### Volume per atom, density and effective electron mass of crystals that contain arsenic

For 8 crystals that contain arsenic, we calculated the volume per atom, density and effective electron mass. The calculations used r2SCAN+D4 and were carried out in the unnamed plane-wave code.

\begin{tabular}{lrrr}
\hline
crystal & volume per atom (Å³) & density (g/cm³) & electron mass (mₑ) \\
\hline
GaBAsN (P-6m2) & 17.517 & 4.016 & 0.11 \\
AlGa2AsP2 (P3m1) & 20.925 & 4.011 & 0.37 \\
GaAlAs2 (P-4m2) & 22.576 & 4.534 & 0.16 \\
Al2Ga3SbAs4 (R3m) & 23.718 & 4.793 & 0.08 \\
Al4SbAs3 (Cm) & 24.188 & 3.900 & 0.25 \\
Al2GaSbAs2 (P3m1) & 24.707 & 4.428 & 0.08 \\
GaIn2As2P (Cm) & 25.270 & 5.259 & 0.05 \\
Al5Ga3Sb4As4 (Cm) & 26.246 & 4.471 & 0.20 \\
\hline
\end{tabular}

Crystals with a higher density tend to have a smaller effective electron mass. The tendency does not hold for GaAlAs2 and Al2GaSbAs2. Of the two, GaAlAs2 has the higher density, at 4.534 g/cm³ compared with 4.428 g/cm³. But its effective electron mass of 0.16 mₑ is larger than the 0.08 mₑ of Al2GaSbAs2. Of all the crystals here, AlGa2AsP2 has the largest effective electron mass, at 0.37 mₑ. GaIn2As2P has the smallest, at 0.05 mₑ. GaBAsN and AlGa2AsP2 have nearly the same density, 4.016 g/cm³ and 4.011 g/cm³. Their effective electron mass differs clearly, 0.11 mₑ against 0.37 mₑ.